**Surface energy, mean nearest-neighbour distance, electron affinity and band gap across a set of films with (110) faces**

We take 10 films with (110) faces and compare their surface energy, mean nearest-neighbour distance, electron affinity and band gap, calculated with PBEsol using Quantum ESPRESSO 7.5.

```
crystal       crystal structure    film  surface energy (J/m²)  mean nearest-neighbour distance (Å)  electron affinity (eV)  band gap (eV)
HfTiO4(110)            I4_1/amd   4.8 Å                   1.03                                 1.88                    4.38          3.214
BN(110)             zinc blende  14.0 Å                   3.20                                 1.53                    4.31          2.427
Ta2O5(110)                 Cmmm  11.1 Å                   0.70                                 1.91                    4.15          2.403
V2Zn2O7(110)               C2/m  10.1 Å                   0.45                                 1.77                    5.26          2.289
TiO2(110)                rutile  13.0 Å                   0.53                                 1.86                    5.35          2.071
GaN(110)            zinc blende   7.9 Å                   1.96                                 1.90                    4.24          1.564
CdSe(110)           zinc blende   6.5 Å                   0.37                                 2.59                    4.17          1.445
CdTe(110)           zinc blende  11.4 Å                   0.28                                 2.78                    3.96          1.275
GaP(110)            zinc blende  17.3 Å                   0.89                                 2.34                    4.33          0.961
GaSb(110)           zinc blende   8.6 Å                   0.56                                 2.64                    4.04          0.500
```

TiO2(110) has the largest electron affinity in the table, 5.35 eV, while CdTe(110) has the smallest, 3.96 eV. As the mean nearest-neighbour distance goes up, the electron affinity mostly goes down. The trend fails for HfTiO4(110) and BN(110). HfTiO4(110) leads in mean nearest-neighbour distance, 1.88 Å to 1.53 Å, and yet its electron affinity of 4.38 eV is larger than the 4.31 eV of BN(110). HfTiO4(110) and TiO2(110) have nearly the same mean nearest-neighbour distance, 1.88 Å and 1.86 Å, but clearly different electron affinities, 4.38 eV and 5.35 eV.